## Computed effective electron masses for crystals that contain oxygen

Using SIESTA at the vdW-DF-C09 level, the effective electron masses were worked out for 8 crystals that contain oxygen, as the table shows. Before these calculations, the crystal structures had been relaxed with PBE. The average atomic mass came from the formula alone, not from the calculations.

```
crystal	structure	mean atomic mass (u)	electron mass (mₑ)
La3LuCl4O4	I4mm	66.46	1.1
Ba4Zr2SnPbO12	I4/mmm	62.48	0.2
NaLaTi4Pb2O12	P-42m	47.99	0.7
Sr4ZrHfTi2O12	I4/mmm	45.40	0.6
Ga3InO6	Cm	42.00	0.2
SiGeSn2O8	Pmmm	38.84	0.2
ScAlCu2O4	P-3m1	32.88	0.6
TiO2	Pbca	26.62	1.7
```

The mean effective electron mass was 1.0 mₑ for the 3 crystals that contain titanium and 0.5 mₑ for the remainder. No clear link between the mean atomic mass and the effective electron mass emerged from these values.